### Crystals that contain tantalum and their formation energy and density of states near the Fermi level

The table below lists the formation energy and density of states near the Fermi level of 10 crystals that contain tantalum, calculated with PBE in VASP. The formula alone determines the mean atomic mass, so that column is not a result of the calculations.

```
crystal     structure  formation energy (eV/atom)  DOS within 0.2 eV of the Fermi level (states/eV per atom)  mean atomic mass (u)
TaCr             Cmmm                       0.151                                                       0.88                116.47
TaAl2Ni         I-4m2                      −0.222                                                       0.78                 73.40
Zr2TiTaSi4       Pmm2                      −0.450                                                       0.54                 65.45
Zr3TaGe2C2       Cmm2                      −0.085                                                       0.52                 77.99
Ta2Ga3           P4/m                      −0.133                                                       0.49                114.21
ZrTaSi2          Amm2                      −0.379                                                       0.46                 82.09
ScTaS2          P-3m1                      −1.238                                                       0.31                 72.51
Ta2WGe6          C222                      −0.090                                                       0.30                109.06
TaNbGa6          C2/m                      −0.233                                                       0.18                 86.52
K2TaNbS6         Pmm2                      −0.992                                                       0.13                 54.44
```

Among these crystals, ScTaS2 has the lowest formation energy (−1.238 eV/atom) and TaCr the highest (0.151 eV/atom). In most cases a crystal with a higher formation energy than another also has a higher mean atomic mass. An exception is TaAl2Ni: its formation energy is higher than that of ZrTaSi2 (−0.222 eV/atom against −0.379 eV/atom), yet its mean atomic mass is lower (73.40 u against 82.09 u).